Computed mean nearest-neighbour distance and density across crystals that contain titanium

The table lists mean nearest-neighbour distance and density for 10 crystals that contain titanium, calculated with PET-OMat-S in UPET 0.3.1. The formula alone fixes the mean atomic mass, so no calculation enters that column.

```
crystal              mean nearest-neighbour distance (Å)  mean atomic mass (u)  density (g/cm³)
Ti2PtSi2 (P4/mbm)                                  2.470                    69             7.74
HfTiGe (R3m)                                       2.565                   100             8.28
Ti2NbVO8 (Immm)                                    1.985                    31             4.55
Zr2HfTi5N4 (Amm2)                                  2.129                    55             6.59
TiNiCuW (P4mm)                                     2.552                    88            10.71
Ti3WO8 (Cmmm)                                      1.976                    38             5.67
TiO2 (Pbca)                                        1.887                    27             4.01
LiTiC2O6 (R32)                                     1.473                    17             2.83
CsTiBr3 (P6_3/mmc)                                 2.912                    84             4.18
Ti2TaVSi4Ge4 (C222)                                2.569                    61             6.77
```

A higher mean atomic mass mostly goes with a larger mean nearest-neighbour distance. Compare HfTiGe with CsTiBr3: the mean atomic mass of HfTiGe is higher at 100 u (against 84 u), but its mean nearest-neighbour distance of 2.565 Å is smaller than the 2.912 Å of CsTiBr3. Of all entries, LiTiC2O6 shows the smallest mean nearest-neighbour distance, 1.473 Å, and CsTiBr3 the largest mean nearest-neighbour distance, 2.912 Å.